### Band gaps of crystals of space group P2_12_12_1

This section reports the band gaps of 8 crystals of space group P2_12_12_1. The values were computed at the PBE level using VASP. The mean atomic mass requires no calculation of the crystal. It is fixed by the composition.

```
crystal  band gap (eV)  mean atomic mass (u)
TeO2               2.9                  53.2
PdPBr              0.1                  72.4
Rb2SnO2            2.2                  64.3
AlH3Se3            1.7                  38.1
SiO2               5.5                  20.0
Cu3BiS3            0.7                  70.8
PdAsBr             0.0                  87.1
K2Se5              1.0                  67.6
```

Crystals with a higher mean atomic mass tend to have a smaller band gap. The tendency does not hold for TeO2 and AlH3Se3: TeO2 has the higher mean atomic mass, 53.2 u against 38.1 u, but a larger band gap, 2.9 eV against 1.7 eV. A mean band gap of 3.5 eV is found for the 3 crystals that contain oxygen. The rest of the table gives a mean of 0.7 eV. The band gap ranges from 0.0 eV for PdAsBr to 5.5 eV for SiO2.